### Computed band gap and effective hole mass for crystals that contain oxygen

We report here the band gap and effective hole mass of 9 crystals that contain oxygen, as calculated at the vdW-DF-cx level in SIESTA 5.4.2. The crystal structures used in these calculations had previously been relaxed with PBEsol. The mean atomic mass is not a calculated quantity but follows directly from the chemical formula.

| crystal | structure | band gap (eV) | mean atomic mass (u) | hole mass (mₑ) |
|---|---|---|---|---|
| ZrGeO4 | Cmmm | 1.254 | 38.0 | 1.69 |
| Hf3Si2Ge2SnO16 | Pmm2 | 1.642 | 46.3 | 1.57 |
| Ga2CoO4 | spinel | 0.617 | 37.5 | 3.13 |
| HfSi2Ge2Sn3O16 | Pmm2 | 1.551 | 41.3 | 1.44 |
| BeSnO2 | I-42d | 0.599 | 39.9 | 0.61 |
| SiGeO4 | C2/m | 2.781 | 27.5 | 1.29 |
| TiO2 | Pbcn | 2.648 | 26.6 | 1.44 |
| TiMn3O6 | R3 | 0.354 | 30.9 | 1.16 |
| CaBeO2 | I-42d | 4.905 | 20.3 | 1.34 |

Within this set, the effective hole mass does not vary with the mean atomic mass in any systematic way. Values of the effective hole mass range from 0.61 mₑ for BeSnO2 to 3.13 mₑ for Ga2CoO4. ZrGeO4 and Ga2CoO4 are almost indistinguishable in mean atomic mass (38.0 u against 37.5 u), yet their effective hole mass differs substantially, being 1.69 mₑ for ZrGeO4 and 3.13 mₑ for Ga2CoO4.